**Data on crystals that contain silver: density and volume per atom**

Listed here are 11 crystals that contain silver together with their density and volume per atom, which were computed with PET-OMAD-S using UPET. The mean atomic mass needs no calculation of the crystal and is obtained from the formula alone.

| crystal | structure | density (g/cm³) | mean atomic mass (u) | volume per atom (Å³) |
|---|---|---|---|---|
| LiYAgP2 | Pmmm | 5.292 | 53 | 16.7 |
| Cd2Ag4GeSnS8 | Pm | 4.982 | 69 | 23.0 |
| Zn3CuAg | P3m1 | 7.970 | 74 | 15.3 |
| MgAg2 | P6_3/mmc | 7.093 | 80 | 18.7 |
| In2Cu3Ag | Amm2 | 9.402 | 88 | 15.5 |
| GaAgHg2S4 | Pmn2_1 | 6.364 | 88 | 23.1 |
| TaAlAg2 | Pccm | 10.555 | 106 | 16.7 |
| AgInTe2 | P3m1 | 5.946 | 119 | 33.4 |
| TaAg3 | Cu3Au type | 12.344 | 126 | 17.0 |
| AgPd2Bi | Heusler | 12.482 | 132 | 17.6 |
| TlAgTe | Pnma | 9.050 | 147 | 26.9 |

- Of all the crystals in the table, AgPd2Bi shows the highest density (12.482 g/cm³) and Cd2Ag4GeSnS8 the lowest (4.982 g/cm³).
- There is a general tendency for the density to be higher in crystals whose mean atomic mass is higher.
- This is not without exceptions. AgInTe2, whose mean atomic mass of 119 u is higher than that of Zn3CuAg (74 u), has a density of 5.946 g/cm³, which is lower than the 7.970 g/cm³ of Zn3CuAg.
- Because density is mean atomic mass divided by volume per atom, the heavier atoms of AgInTe2 are more than offset by its larger volume per atom, 33.4 Å³ against 15.3 Å³ for Zn3CuAg, making AgInTe2 the less dense of the two.